The table below lists the ionisation energy and electron affinity of 12 films with (100) faces, as calculated with AM05 in SIESTA. These calculations start from structures relaxed in a preceding step with PBEsol.

```
crystal	crystal structure	film	ionisation energy (eV)	electron affinity (eV)
InPb4Te5(100)	I4/mmm	9.0 Å	3.9	3.859
HfPtGe2(100)	Pmn2_1	3.8 Å	4.0	3.900
SrCu2O3(100)	Pmmn	7.9 Å	4.0	3.962
SiGe(100)	C2/c	9.6 Å, H-capped	4.5	3.364
In5BiSb4(100)	Imm2	4.7 Å	4.6	3.423
MgGeN2(100)	Pna2_1	11.0 Å	4.6	3.166
SiC(100)	Ama2	8.6 Å	4.9	4.901
NbCrO4(100)	I-4m2	3.9 Å	4.9	4.551
HfO2(100)	P4_2/nmc	7.1 Å	5.7	1.931
MgZn2S3(100)	I-4m2	7.7 Å	6.2	3.174
ZrHfO4(100)	Cmmm	13.7 Å	7.2	3.558
HfTiO4(100)	P-42_1m	7.1 Å	7.4	4.791
```

The electron affinity gives little indication of the ionisation energy here, since the two do not follow each other in any clear way. The largest electron affinity in this set belongs to SiC(100) (4.901 eV), and the smallest electron affinity belongs to HfO2(100) (1.931 eV). Although the electron affinity of MgGeN2(100) (3.166 eV) is close to that of MgZn2S3(100) (3.174 eV), their ionisation energy differs clearly, at 4.6 eV against 6.2 eV.